Calculations with r2SCAN, performed in VASP, yield the effective electron mass and effective hole mass of the 8 crystals that contain sodium listed below. The geometries on which these values rest were obtained by relaxation with PBEsol. The column of mean atomic masses does not derive from the calculations. It follows from the composition given by the formula.

| crystal | structure | electron mass (mₑ) | mean atomic mass (u) | hole mass (mₑ) |
|---|---|---|---|---|
| Na5Li3Te4 | P-43m | 0.25 | 53.85 | 0.668 |
| Na2LiS3 | Amm2 | 0.34 | 24.85 | 0.892 |
| Na5LiS6 | Amm2 | 0.35 | 26.19 | 0.950 |
| RbNaLi2O2 | Pmn2_1 | 0.49 | 25.72 | 2.171 |
| NaNbS2 | P6_3/mmc | 0.56 | 45.00 | 0.628 |
| NaAuO2 | Cmcm | 0.77 | 62.99 | 2.000 |
| RbNaTiO3 | C2/c | 2.07 | 34.05 | 2.401 |
| NaO3F | P2_13 | 4.59 | 18.00 | 5.948 |

The effective hole mass and the effective electron mass tend to rise together across the table. Of Na2LiS3 and NaNbS2, it is Na2LiS3 that has the larger effective hole mass (0.892 mₑ, against 0.628 mₑ for NaNbS2). Its effective electron mass, however, is smaller: 0.34 mₑ against 0.56 mₑ. Of all crystals listed, NaO3F has the largest effective electron mass (4.59 mₑ) and Na5Li3Te4 the smallest (0.25 mₑ).